# Computed band gaps of crystals of space group C2/m

For 9 crystals of space group C2/m, the band gaps given below were calculated with GLLB-SC using GPAW 26.7.0. A relaxation with PBE preceded these calculations and supplied the crystal structures. The mean atomic mass is given by the composition alone and requires no calculation of the crystal.

```
crystal,mean atomic mass (u),band gap (eV)
Pb6Se5S,139.2,1.1
Ge3Sn2Te5,109.3,0.4
CsRbSc2Se4,78.0,3.0
Ga2AsP,61.3,0.9
SiGe2,57.8,0.8
Ga2O3,37.5,4.2
SiGe3O8,31.2,3.8
Mg3Zn2O5,28.4,4.5
TiO2,26.6,4.9
```

Where the band gap is larger, the mean atomic mass is usually lower. Pb6Se5S has a larger band gap than SiGe2 (1.1 eV against 0.8 eV), yet its mean atomic mass is higher, at 139.2 u against 57.8 u. Averaged over the 4 crystals that contain oxygen, the band gap is 4.3 eV, compared with 1.2 eV for the remaining entries. Of all entries, the largest band gap belongs to TiO2 (4.9 eV) and the smallest band gap to Ge3Sn2Te5 (0.4 eV).